For 7 point defects in crystals that contain silicon, the change in volume per atom and distance to the site's neighbours were obtained from CHGNet 0.3.0 calculations carried out with the chgnet package, and the results are collected in the following table.

| crystal | crystal structure | defect | change in volume (%) | mean distance to neighbours (Å) |
|---|---|---|---|---|
| Ni3PtSi4 | Pm | 8.33% Co, −1.2% biaxial strain in the (010) plane | -0.24 | 2.4741 |
| Mn3Si | Fm-3m | Re-doped, cell of 32 atoms | 0.97 | 2.5318 |
| ZrSi | Pnma | 25% Nb, −0.75% biaxial strain in the (010) plane | -2.84 | 2.7277 |
| Si3Ge3N8 | Pm | 6.25% C | 0.91 | 1.7923 |
| SiGeO4 | P-42_1m | Sb-doped, cell of 24 atoms | 3.77 | 1.9808 |
| TiNbSi4 | C2/m | 16.7% W | -0.84 | 2.6541 |
| TiSi | Pnma | 25% Ta | 0.68 | 2.6389 |

At the upper end of the range of changes in volume per atom stands Sb-doped SiGeO4 with 3.77 %, and at the lower end ZrSi with 25% Nb with -2.84 %. As a rule, those crystals whose change in volume per atom is larger have a distance to the site's neighbours that is smaller. Not every pair follows the trend. Re-doped Mn3Si, whose change in volume per atom is larger than that of Ni3PtSi4 with 8.33% Co (0.97 % versus -0.24 %), has a distance to the site's neighbours of 2.5318 Å, which is larger than the 2.4741 Å found for Ni3PtSi4 with 8.33% Co.